The table below lists the outward shift of the neighbours and maximum shift of a host atom of 9 point defects in crystals that contain gallium, calculated with PBE in GPAW 26.7.0.

```
crystal      crystal structure                                                defect  mean outward shift of neighbours (Å)  max. shift of a host atom (Å)
Ga4SbAs3                   R3m            As vacancy (site 1 of 3), cell of 31 atoms                                -0.371                            1.3
Ga3AlAs4                  P3m1            As vacancy (site 1 of 4), cell of 31 atoms                                -0.155                            0.6
Ga2InSb3                  P3m1  Sb vacancy (next to 1 Ga and 3 In), cell of 23 atoms                                -0.265                            0.5
Sc3Ga8Au3                 Immm           Au vacancy (10-fold site), cell of 27 atoms                                -0.138                            0.5
Al2Ga2SbAs3                R3m  Al vacancy (next to 1 As and 3 Sb), cell of 31 atoms                                -0.308                            0.3
GaIn2As3                  P3m1            In vacancy (site 2 of 2), cell of 23 atoms                                -0.321                            0.3
GaB2As3                   Imm2                   As-on-Ga antisite, cell of 30 atoms                                 0.124                            0.2
Ga2SbAs                   P3m1                   Sb-on-As antisite, cell of 36 atoms                                 0.124                            0.1
AlGaIn2As4                Pmm2                   In-on-Al antisite, cell of 32 atoms                                 0.145                            0.1
```

A larger outward shift of the neighbours mostly went together with a smaller maximum shift of a host atom. Against the tendency, the As vacancy in Ga3AlAs4 shows a larger outward shift of the neighbours than the In vacancy in GaIn2As3 (-0.155 Å vs. -0.321 Å), while its maximum shift of a host atom is larger (0.6 Å vs. 0.3 Å). Of all entries, the In-on-Al antisite in AlGaIn2As4 had the largest outward shift of the neighbours (0.145 Å) and the As vacancy in Ga4SbAs3 the smallest (-0.371 Å).